Below are the density and mean nearest-neighbour distance for 16 crystals of space group Pm, calculated with GFN1-xTB as implemented in tblite. The mean atomic mass given in the table is derived from the formula alone.

```
crystal       mean atomic mass (u)  density (g/cm³)  mean nearest-neighbour distance (Å)
Si4GeSnN8                    29.70             4.21                               1.7700
GaIn2BN4                     45.78             5.78                               1.8334
Si5Sn2C                      48.73             3.99                               2.2239
ScAl2GaP4                    36.57             2.84                               2.3703
ScAl4Ga2InP8                 40.93             3.09                               2.3833
Al5GaP6                      32.54             2.50                               2.4034
Al3GaSbAs2P                  56.66             4.12                               2.4079
AlGa2InAs2P2                 61.63             4.42                               2.4201
AlGa2BiP4                    62.41             4.52                               2.4364
In7BAs2P6                    71.89             4.81                               2.4386
SiGe                         50.36             3.62                               2.4457
AlGa3SbAs2P                  67.34             4.64                               2.4585
Ga5In3As8                    80.78             5.49                               2.4709
Si3Ge12Sn                    67.16             4.59                               2.4846
Ga4SbAs2P                    72.68             4.88                               2.4902
In6As5P                      91.21             5.44                               2.6129
```

In6As5P has the largest mean nearest-neighbour distance in the table at 2.6129 Å, while Si4GeSnN8 has the smallest at 1.7700 Å. As a rough rule in this table, the mean nearest-neighbour distance is larger for crystals whose mean atomic mass is higher, although not every pair follows it. This does not hold for GaIn2BN4 and Al5GaP6: the mean atomic mass of GaIn2BN4 is higher (45.78 u compared with 32.54 u), but its mean nearest-neighbour distance is smaller, 1.8334 Å against 2.4034 Å.